**The band gap, volume per atom and effective electron mass of crystals that contain oxygen from calculation**

The table lists the calculated band gap, volume per atom and effective electron mass of 7 crystals that contain oxygen, obtained with PBEsol in VASP.

```
crystal	structure	band gap (eV)	volume per atom (Å³)	electron mass (mₑ)
HfTiSn2O6	Amm2	1.92	13.3	1.0
BaCaZr2O6	Imm2	3.69	13.8	0.9
Ca2MgCd2HgO6	Cm	0.75	15.1	0.3
BaSrHf2O6	Pmc2_1	3.57	14.0	0.5
Ca4SeO3	Pm-3m	2.59	17.1	0.5
Hf3SnO8	C222	4.07	13.8	0.7
K2CaSiO4	I-42m	3.36	16.1	0.5
```

The volume per atom is largest for Ca4SeO3 (17.1 Å³) and smallest for HfTiSn2O6 (13.3 Å³). A larger effective electron mass mostly goes with a smaller volume per atom. Against this tendency, Ca4SeO3 has a larger effective electron mass than Ca2MgCd2HgO6 (0.5 mₑ and 0.3 mₑ) and still a larger volume per atom (17.1 Å³ and 15.1 Å³). For the 4 crystals that contain calcium, the mean volume per atom is 15.5 Å³, compared with 13.7 Å³ for the rest.